**The distance to the site's neighbours and change in volume per atom of point defects in crystals that contain tantalum**

Below, the distance to the site's neighbours and change in volume per atom of 12 point defects in crystals that contain tantalum are shown. These values were obtained from PBE calculations in VASP.

```json
[
  {"crystal": "TaNb3P4", "crystal structure": "Cm", "defect": "Hf-doped, cell of 24 atoms", "mean distance to neighbours (Å)": 2.5852, "change in volume (%)": 1.1},
  {"crystal": "LiTaO3", "crystal structure": "R3c", "defect": "Zr-doped, cell of 40 atoms", "mean distance to neighbours (Å)": 2.0959, "change in volume (%)": 1.3},
  {"crystal": "Ta3NbO10", "crystal structure": "Cm", "defect": "S-doped, cell of 28 atoms", "mean distance to neighbours (Å)": 2.4308, "change in volume (%)": 3.2},
  {"crystal": "TaNbCo6", "crystal structure": "P4/mmm", "defect": "16.7% Cu", "mean distance to neighbours (Å)": 2.5838, "change in volume (%)": 1.9},
  {"crystal": "Ta2W2Mo", "crystal structure": "I4mm", "defect": "10% Nb, +3% biaxial strain in the (001) plane", "mean distance to neighbours (Å)": 3.0222, "change in volume (%)": 0.0},
  {"crystal": "Ta2NbN3", "crystal structure": "P-6", "defect": "Hf-doped, cell of 36 atoms", "mean distance to neighbours (Å)": 2.2119, "change in volume (%)": 0.5},
  {"crystal": "Ta5Ge3", "crystal structure": "I4/mcm", "defect": "8.33% As", "mean distance to neighbours (Å)": 2.8133, "change in volume (%)": -0.1},
  {"crystal": "TaMoN", "crystal structure": "P4/nmm", "defect": "12.5% W", "mean distance to neighbours (Å)": 2.2108, "change in volume (%)": -0.4},
  {"crystal": "TaNb4CN4", "crystal structure": "P-6m2", "defect": "P-doped, cell of 40 atoms", "mean distance to neighbours (Å)": 2.3631, "change in volume (%)": 2.4},
  {"crystal": "Ta3CN2", "crystal structure": "Amm2", "defect": "5.56% Bi", "mean distance to neighbours (Å)": 2.3502, "change in volume (%)": 1.8},
  {"crystal": "Ta3Nb3C2N4", "crystal structure": "Pm", "defect": "8.33% O", "mean distance to neighbours (Å)": 2.1957, "change in volume (%)": 0.0},
  {"crystal": "TaNbN2", "crystal structure": "Pmm2", "defect": "25% O", "mean distance to neighbours (Å)": 2.2716, "change in volume (%)": 1.0}
]
```

No clear tendency links the distance to the site's neighbours to the change in volume per atom in these data. The change in volume per atom ranges from -0.4 % for TaMoN with 12.5% W to 3.2 % for S-doped Ta3NbO10.